### Computed density, shear modulus and bulk modulus of crystals of space group P1

Computed values of the density, shear modulus and bulk modulus are given for 9 crystals of space group P1. We used PET-OMat-S within UPET. The mean atomic mass is not a computed result. It follows directly from the chemical formula.

| crystal | density (g/cm³) | shear modulus (GPa) | mean atomic mass (u) | bulk modulus (GPa) |
|---|---|---|---|---|
| Si10GeSnC8 | 3.7 | 108.7 | 28.41 | 152 |
| Mg3ZnSi2Ge2N8 | 4.1 | 97.7 | 28.24 | 162 |
| Nb2PtIrW2Mo2 | 14.4 | 95.1 | 141.59 | 248 |
| Si3Ge2Sn2PbC4 | 5.8 | 37.4 | 60.18 | 88 |
| Al5Ga4In3As12 | 4.6 | 34.2 | 69.06 | 59 |
| Li2AlGa2Ge | 3.9 | 21.2 | 42.16 | 48 |
| AlGaIn2Se3S3 | 4.9 | 19.8 | 65.94 | 63 |
| AuPtGe2Sn6 | 8.6 | 19.0 | 124.96 | 55 |
| Cd4TeSe2S | 5.2 | 14.7 | 95.91 | 43 |

The bulk modulus reaches its maximum of 248 GPa for Nb2PtIrW2Mo2. Its minimum, 43 GPa, belongs to Cd4TeSe2S. In most cases, the crystals with a higher bulk modulus also have a higher shear modulus. Nb2PtIrW2Mo2 and Si10GeSnC8 form an exception. Nb2PtIrW2Mo2 leads in bulk modulus, with 248 GPa against 152 GPa. Its shear modulus is lower nonetheless, with 95.1 GPa against 108.7 GPa.